This table holds ionisation energy, band gap and electron affinity for 9 films that contain selenium. The values come from HSE06@PBE calculations in GPAW. All calculations use structures relaxed earlier with PBEsol.

| crystal | crystal structure | film | ionisation energy (eV) | band gap (eV) | electron affinity (eV) |
|---|---|---|---|---|---|
| Ta3In3Se4O8(001) | – | 8 Å, Se at the surface | 6.309 | 1.167 | 5.14 |
| NaLiSb2Se4(010) | Cm | 8.6 Å | 5.095 | 0.750 | 4.35 |
| AlGaSe3(010) | Cm | 7.6 Å | 5.905 | 1.835 | 4.07 |
| Cd2SeS(11-20) | R3m | 6.3 Å | 6.325 | 2.454 | 3.87 |
| Mg2HgTe2Se(100) | Imm2 | 9.0 Å | 5.909 | 2.242 | 3.67 |
| Mg3Se2S(010) | Cmc2_1 | 3.6 Å | 6.867 | 4.176 | 2.69 |
| SrSe(110) | rock salt | 6.6 Å | 4.351 | 2.013 | 2.34 |
| BaSeS(010) | Cc | 7.2 Å | 4.347 | 2.051 | 2.30 |
| NaLiY2Se4(010) | C2/m | 4.1 Å | 6.094 | 3.802 | 2.29 |

The largest band gap belongs to Mg3Se2S(010), the smallest to NaLiSb2Se4(010). Crystals with a larger electron affinity mostly have a smaller band gap. One exception: Cd2SeS(11-20) has a larger electron affinity than SrSe(110) (3.87 eV against 2.34 eV), while its band gap is larger (2.454 eV against 2.013 eV).